**Results for point defects in crystals that contain niobium: density of states near the Fermi level, change in volume per atom and distance to the site's neighbours**

This table holds calculated values of density of states near the Fermi level, change in volume per atom and distance to the site's neighbours for 14 point defects in crystals that contain niobium. The calculations used r2SCAN and were run in the unnamed plane-wave code.

| crystal | crystal structure | defect | DOS within 0.4 eV of the Fermi level (states/eV per atom) | change in volume (%) | mean distance to neighbours (Å) |
|---|---|---|---|---|---|
| Nb3S4 | P6_3/m | N-doped, cell of 28 atoms | 0.40 | -2.8 | 2.3729 |
| NbTe2 | C2/m | Se-doped, cell of 27 atoms | 0.43 | -0.9 | 2.6029 |
| Zr2NbC2N | P-3m1 | Ta-doped, cell of 24 atoms | 0.25 | -0.2 | 2.2608 |
| Ba2Nb5O9 | P4/mmm | Ta-doped, cell of 32 atoms | 0.18 | -0.2 | 2.0848 |
| NbAl6W | P4/mmm | 2.08% Zn | 0.35 | -0.1 | 2.7866 |
| BaNb4O6 | P4/mmm | Ta-doped, cell of 33 atoms | 0.23 | -0.1 | 2.0694 |
| TiNb2Mo3 | P4/mmm | Hf-doped, cell of 24 atoms | 1.09 | 0.7 | 2.8128 |
| TaNbCN | Pmm2 | B-doped, cell of 32 atoms | 0.54 | 0.7 | 2.2673 |
| TaNb4N5 | P-6m2 | 20% C | 0.30 | 1.1 | 2.2250 |
| Nb2GaC | P6_3/mmc | Sn-doped, cell of 32 atoms | 0.40 | 1.2 | 3.0169 |
| Nb3Se4 | P6_3/m | Te-doped, cell of 42 atoms | 0.43 | 1.4 | 2.8314 |
| ScTaNb2Re2 | Imm2 | 25% Zr | 0.53 | 1.8 | 2.7386 |
| Hf2Ti5NbSi8 | Pmm2 | Y-doped, cell of 32 atoms | 0.53 | 1.8 | 3.0149 |
| Ta3Nb3C2N4 | Cm | 16.7% Si | 0.34 | 3.0 | 2.3644 |

Of all entries, Sn-doped Nb2GaC has the largest distance to the site's neighbours, 3.0169 Å, and Ta-doped BaNb4O6 the smallest, 2.0694 Å. In most pairs of crystals, the one with the higher density of states near the Fermi level also has the larger distance to the site's neighbours. B-doped TaNbCN and Sn-doped Nb2GaC go against this tendency. B-doped TaNbCN has the higher density of states near the Fermi level (0.54 states/eV per atom against 0.40 states/eV per atom), yet its distance to the site's neighbours, 2.2673 Å, is smaller than that of Sn-doped Nb2GaC, 3.0169 Å. Among the 4 crystals that contain nitrogen, the distance to the site's neighbours averages 2.2794 Å. Outside this group the average is 2.6331 Å. B-doped TaNbCN and ScTaNb2Re2 with 25% Zr have nearly the same density of states near the Fermi level, 0.54 states/eV per atom and 0.53 states/eV per atom, but clearly different distances to the site's neighbours, 2.2673 Å and 2.7386 Å.